This table holds calculated values of the formation energy, maximum atomic spin moment and volume per atom for 7 crystals of space group Im-3m. The calculations were done in VASP 6.6.1 at the PBE+U level. The mean atomic mass is simply worked out from the formula, so it is not a result of the calculations.

| crystal | formation energy (eV/atom) | mean atomic mass (u) | max. spin moment of an atom (μB) | volume per atom (Å³) |
|---|---|---|---|---|
| Eu6Zn4PdRu12 | 0.244 | 108 | 6.66 | 18.82 |
| Eu3Ga2Ni6 | -0.260 | 86 | 6.74 | 17.09 |
| Eu4Rh7Pb6 | -0.297 | 151 | 6.72 | 22.51 |
| Gd4Ga12Pt | -0.612 | 98 | 6.93 | 19.34 |
| Cs4NiCu3F12 | -2.342 | 50 | 1.82 | 15.43 |
| Fe3BiF12 | -2.647 | 38 | 4.44 | 17.03 |
| Mn3BiF12 | -2.724 | 38 | 3.94 | 16.97 |

There is a general tendency for the maximum atomic spin moment to be larger in crystals whose volume per atom is larger. An exception appears with Eu6Zn4PdRu12 and Eu3Ga2Ni6. The maximum atomic spin moment of Eu6Zn4PdRu12 is smaller (6.66 μB, against 6.74 μB for Eu3Ga2Ni6), even though Eu6Zn4PdRu12 has the larger volume per atom (18.82 Å³, against 17.09 Å³). Averaged over the 3 crystals that contain fluorine, the maximum atomic spin moment is 3.40 μB, compared with 6.76 μB for the remaining crystals.